# Effective electron mass, minimum direct gap and effective hole mass across crystals that contain lead

The effective electron mass, minimum direct gap and effective hole mass below are computed values. We got them with PBE in Quantum ESPRESSO 7.5, for 9 crystals that contain lead.

\begin{tabular}{lrrrr}
\hline
crystal & structure & electron mass (mₑ) & minimum direct gap (eV) & hole mass (mₑ) \\
\hline
PbSe & rock salt & 0.13 & 0.433 & 0.13 \\
MgPb2S3 & P-3m1 & 0.32 & 0.797 & 0.22 \\
MgZnPbS3 & Imm2 & 0.34 & 1.754 & 0.33 \\
MgPbC2N4 & C2/m & 0.44 & 1.598 & 0.44 \\
Si4PbC5 & R3m & 0.37 & 0.999 & 0.61 \\
ZrSnPb2O6 & P4mm & 0.36 & 2.531 & 0.73 \\
Li4PbSe2I2 & P4/mmm & 0.27 & 0.871 & 0.95 \\
Si5PbN8 & I-4 & 0.50 & 2.204 & 1.29 \\
BaSrSnPbO6 & P3m1 & 0.46 & 1.664 & 2.48 \\
\hline
\end{tabular}

For the minimum direct gap, the two ends are ZrSnPb2O6 at 2.531 eV and PbSe at 0.433 eV. Now compare the minimum direct gap with the effective electron mass. A larger minimum direct gap mostly comes with a larger effective electron mass. The trend isn't perfect. Compare ZrSnPb2O6 with BaSrSnPbO6. Minimum direct gap: 2.531 eV and 1.664 eV. Effective electron mass: 0.36 mₑ and 0.46 mₑ. So ZrSnPb2O6 has the larger minimum direct gap, but its effective electron mass is smaller.